Calculated density, lattice parameter b and minimum direct gap for 6 crystals of space group P-1 that contain chlorine (r2SCAN+D3(BJ), VASP 6.6.1).

| crystal | density (g/cm³) | b (Å) | minimum direct gap (eV) |
|---|---|---|---|
| NiH12C12N2Cl4 | 1.875 | 7.2304 | 0.77 |
| PtH12C12N2Cl4 | 2.463 | 7.1241 | 1.12 |
| PdH12C12N2Cl4 | 2.057 | 7.0854 | 1.38 |
| SbI3Cl8 | 3.470 | 7.0558 | 1.47 |
| PCl2 | 2.085 | 6.2854 | 2.79 |
| Cd3Br4Cl2 | 4.852 | 6.8182 | 3.72 |

On the whole, crystals with a larger lattice parameter b have a smaller minimum direct gap, though not without exception. Cd3Br4Cl2 goes against this: its lattice parameter b is larger than that of PCl2 (6.8182 Å against 6.2854 Å), yet its minimum direct gap of 3.72 eV is larger than the 2.79 eV of PCl2.

Of all entries, NiH12C12N2Cl4 shows the largest lattice parameter b (7.2304 Å) and PCl2 the smallest (6.2854 Å). Replacing one element by the next one down its group does not change the lattice parameter b in one direction: NiH12C12N2Cl4 7.2304 Å, PdH12C12N2Cl4 7.0854 Å, PtH12C12N2Cl4 7.1241 Å. Taking only the 3 crystals that contain carbon gives a mean lattice parameter b of 7.1466 Å. All other entries give 6.7198 Å.